## Longitudinal speed of sound and transverse speed of sound across crystals of four elements

For 10 crystals of four elements, I give the longitudinal speed of sound and transverse speed of sound below. These are calculated values, obtained with PBE as implemented in the unnamed code. I took the mean atomic mass from the formula, not from the calculations.

```
crystal             mean atomic mass (u)  longitudinal speed of sound (km/s)  transverse speed of sound (km/s)
Sc3AlInN5 (R3m)                     34.7                                 8.3                              4.82
Mg3ZnSn2O8 (R-3m)                   36.0                                 6.6                              3.47
ScAlGa4N6 (Cm)                      36.2                                 7.5                              4.10
Mg2ZnCdO4 (Cm)                      36.3                                 5.9                              2.81
Cd2GeSnO6 (R3)                      51.2                                 5.9                              3.23
MgZn2Cd2S5 (R3m)                    54.0                                 4.7                              2.37
SrCaTa2O6 (P4/mmm)                  58.6                                 6.1                              3.03
SrSn2PbO6 (P4/mmm)                  62.8                                 5.8                              3.34
WMoPb2O8 (I-4)                      68.5                                 3.6                              1.77
Al2Ga2Sb3As (Pm)                    79.2                                 4.4                              2.58
```

As a rule, the longitudinal speed of sound is higher where the transverse speed of sound is higher, with some exceptions. I note an exception in SrSn2PbO6 and SrCaTa2O6. The transverse speed of sound is 3.34 km/s for SrSn2PbO6 and 3.03 km/s for SrCaTa2O6, and the longitudinal speed of sound is 5.8 km/s and 6.1 km/s, so the longitudinal speed of sound of SrSn2PbO6 is lower. Averaged over the 3 crystals that contain aluminium, the transverse speed of sound is 3.83 km/s, against 2.86 km/s for the rest.

A calculation like this cannot tell me whether all of these crystals can be made. Some of them are known only on paper.